Calculated change in volume per atom, density of states near the Fermi level and distance to the site's neighbours for point defects in crystals that contain nitrogen

Calculations with PBEsol in the unnamed plane-wave code gave the change in volume per atom, density of states near the Fermi level and distance to the site's neighbours of 14 point defects in crystals that contain nitrogen shown in the table.

\begin{tabular}{lrrrrr}
\hline
crystal & crystal structure & defect & change in volume (\%) & DOS within 0.4 eV of the Fermi level (states/eV per atom) & mean distance to neighbours (Å) \\
\hline
Ta4Nb4CN3 & P3m1 & Sb-doped, cell of 48 atoms & 1.101 & 0.42 & 2.6526 \\
Y4HfN5 & I4/m & S-doped, cell of 30 atoms & 2.966 & 0.17 & 2.5687 \\
Zr2HfTi3N6 & Cm & 16.7\% S & 9.289 & 0.41 & 2.4598 \\
Zr3HfN4 & Imm2 & 6.25\% Cl & 2.794 & 0.28 & 2.4499 \\
Ti2CrN3 & Immm & 25\% Bi & 14.194 & 0.41 & 2.3357 \\
ZrHfN & Pmn2\_1 & C-doped, cell of 24 atoms & 0.828 & 0.47 & 2.2601 \\
Hf4TiN5 & I4/mmm & Zr-doped, cell of 50 atoms & 0.148 & 0.34 & 2.2501 \\
HfTi3N4 & C2/m & 12.5\% O & 0.388 & 0.38 & 2.2316 \\
Ta3CN2 & R32 & Mo-doped, cell of 24 atoms & -0.719 & 0.38 & 2.2139 \\
HfTi3CN3 & R3m & V-doped, +4.5\% biaxial strain in the (0001) plane, cell of 32 atoms & -0.275 & 0.38 & 2.1765 \\
Hf2Ti3CN4 & R-3m & W-doped, cell of 40 atoms & 0.178 & 0.36 & 2.1595 \\
TiTaNb2N4 & P3m1 & 25\% C, +1.5\% biaxial strain in the (0001) plane & -0.209 & 0.34 & 2.1404 \\
TiMoN2 & C2/m & W-doped, cell of 32 atoms & 0.085 & 0.35 & 2.1243 \\
TiNbCN & P-6m2 & 11.1\% Mn & -0.224 & 0.46 & 2.0957 \\
\hline
\end{tabular}

Change in volume per atom: maximum 14.194 % for Ti2CrN3 with 25% Bi, minimum -0.719 % for Mo-doped Ta3CN2. The data show a general tendency for change in volume per atom to increase as distance to the site's neighbours increases. Sb-doped Ta4Nb4CN3 and Ti2CrN3 with 25% Bi do not follow this tendency. The distance to the site's neighbours of Sb-doped Ta4Nb4CN3 is larger (2.6526 Å vs. 2.3357 Å), yet its change in volume per atom is smaller than that of Ti2CrN3 with 25% Bi (1.101 % vs. 14.194 %). Likewise, Mo-doped Ta3CN2 (distance to the site's neighbours 2.2139 Å, change in volume per atom -0.719 %) and W-doped TiMoN2 (distance to the site's neighbours 2.1243 Å, change in volume per atom 0.085 %) do not follow the tendency: Mo-doped Ta3CN2 has the larger distance to the site's neighbours, but its change in volume per atom is smaller. Distance to the site's neighbours is almost equal for Zr2HfTi3N6 with 16.7% S (2.4598 Å) and Zr3HfN4 with 6.25% Cl (2.4499 Å), whereas change in volume per atom is 9.289 % and 2.794 % respectively.